## The band gap and mean nearest-neighbour distance of sheets that contain sulfur

This table collects calculated values of band gap and mean nearest-neighbour distance for 8 sheets that contain sulfur. The calculations used PBEsol as implemented in VASP 6.6.1.

| crystal | band gap (eV) | mean nearest-neighbour distance (Å) |
|---|---|---|
| ReSeS | 0.0 | 2.433 |
| Mn2AsPS6 | 0.2 | 2.184 |
| Sn4TeSe3S4 | 0.4 | 2.647 |
| Ta2Sn2Se7S | 0.0 | 2.567 |
| TiPtTe3S | 0.0 | 2.531 |
| Mo4Te5Se2S | 1.3 | 2.551 |
| Ga2Sb2Te2SeS3 | 0.6 | 2.486 |
| Hf4Te4SeS3 | 0.0 | 2.644 |

For the 5 crystals that contain tellurium, the mean band gap is 0.5 eV. It is 0.1 eV for all other crystals. Within this set, knowing the band gap of a crystal says little about its mean nearest-neighbour distance.